Below are band gaps for 10 crystals that contain zinc. The values come from rSCAN calculations run in GPAW. These calculations used structures already relaxed with PBEsol. No calculation went into the mean atomic mass. It is taken from the formula.

| crystal | structure | mean atomic mass (u) | band gap (eV) |
|---|---|---|---|
| ZrZn2Ga | P4/mmm | 73 | 0.000 |
| TiZnCdPd | Pmm2 | 83 | 0.000 |
| Zn2CdS3 | P3m1 | 57 | 1.995 |
| Zn3CdSe4 | Pm | 78 | 1.556 |
| ZnTe | wurtzite | 96 | 1.917 |
| ZnAg3 | Cu3Au type | 97 | 0.000 |
| ZnGeAs2 | I-42d | 72 | 0.600 |
| Zn4TeSe2S | Pm | 72 | 1.308 |
| TiZnCu2 | Heusler | 60 | 0.000 |
| Zn2CdSe3 | P3m1 | 80 | 1.323 |

In this table, mean atomic mass and band gap show no clear relation. Mean band gap: 1.396 eV for the 3 crystals that contain selenium, 0.645 eV for the others.